Calculations with CHGNet 0.3.0 in the chgnet package gave the surface energy and mean nearest-neighbour distance listed here. The table holds 14 films that contain magnesium.

```
crystal           crystal structure    film  surface energy (J/m²)  mean nearest-neighbour distance (Å)
MgZn3O4(010)                   Amm2   4.0 Å                  2.143                                1.943
Mg2ZnO3(10-10)                P-3m1  10.4 Å                  2.040                                2.009
MgZn2CdO4(010)                 Amm2   7.9 Å                  1.753                                1.949
MgSnO3(11-20)                   R-3   8.0 Å                  1.153                                2.027
MgSiO3(001)                    Pnma   4.8 Å                  0.839                                1.784
MgAlGaO4(11-20)                 R3m   6.3 Å                  0.626                                1.866
MgGeP2(110)                   I-42d   4.1 Å                  0.483                                2.333
MgCoF4(010)                    Cmmm   6.6 Å                  0.406                                1.974
Mg3Cd(10-11)               P6_3/mmc  11.0 Å                  0.361                                3.066
MgZn2Te2Se(010)                Imm2   6.4 Å                  0.192                                2.555
Mg5Te3Se2(100)                 C2/m   9.2 Å                  0.184                                2.760
Mg3ZnCd2Te6(010)                 Cm   6.8 Å                  0.151                                2.712
MgCdHg3S5(100)                 Imm2   4.1 Å                  0.143                                2.452
MgZnSe2(110)                 P4/mmm  10.9 Å                  0.087                                2.582
```

The mean nearest-neighbour distance ranges from 1.784 Å for MgSiO3(001) to 3.066 Å for Mg3Cd(10-11). As a rule, a higher surface energy comes with a smaller mean nearest-neighbour distance. The rule is not strict. Mg2ZnO3(10-10) and MgAlGaO4(11-20) are one exception. The surface energy of Mg2ZnO3(10-10) is higher (2.040 J/m² against 0.626 J/m²). But its mean nearest-neighbour distance is larger (2.009 Å against 1.866 Å).